### Iron-doped crystals: distance to the site's neighbours and change in volume per atom

The following table gives the distance to the site's neighbours and change in volume per atom for 8 iron-doped crystals. Every entry is the result of a PET-OMat-S calculation performed with UPET 0.3.1.

```
crystal    crystal structure                      defect  mean distance to neighbours (Å)  change in volume (%)
Ba2CoO4                 Pnma  Fe-doped, cell of 28 atoms                             1.81                 0.242
BaRu2O6                P-31m  Fe-doped, cell of 27 atoms                             2.04                -0.111
MoN                   P6_3mc  Fe-doped, cell of 32 atoms                             2.18                -0.673
AlGaPN                  P3m1  Fe-doped, cell of 36 atoms                             2.20                -0.601
AlGaIn2P4               P3m1  Fe-doped, cell of 32 atoms                             2.38                -0.521
GaIn2SbP2               P3m1  Fe-doped, cell of 24 atoms                             2.40                -1.778
Al2CoRu              Heusler  Fe-doped, cell of 32 atoms                             2.50                -0.842
Ti2MoSi6                C222  Fe-doped, cell of 36 atoms                             2.62                -1.054
```

There is a tendency, though not a strict one, for the change in volume per atom to decrease as the distance to the site's neighbours increases. A counterexample: Fe-doped AlGaIn2P4 (distance to the site's neighbours 2.38 Å, change in volume per atom -0.521 %) and Fe-doped MoN (distance to the site's neighbours 2.18 Å, change in volume per atom -0.673 %). The distance to the site's neighbours of Fe-doped AlGaIn2P4 is larger, yet its change in volume per atom is larger.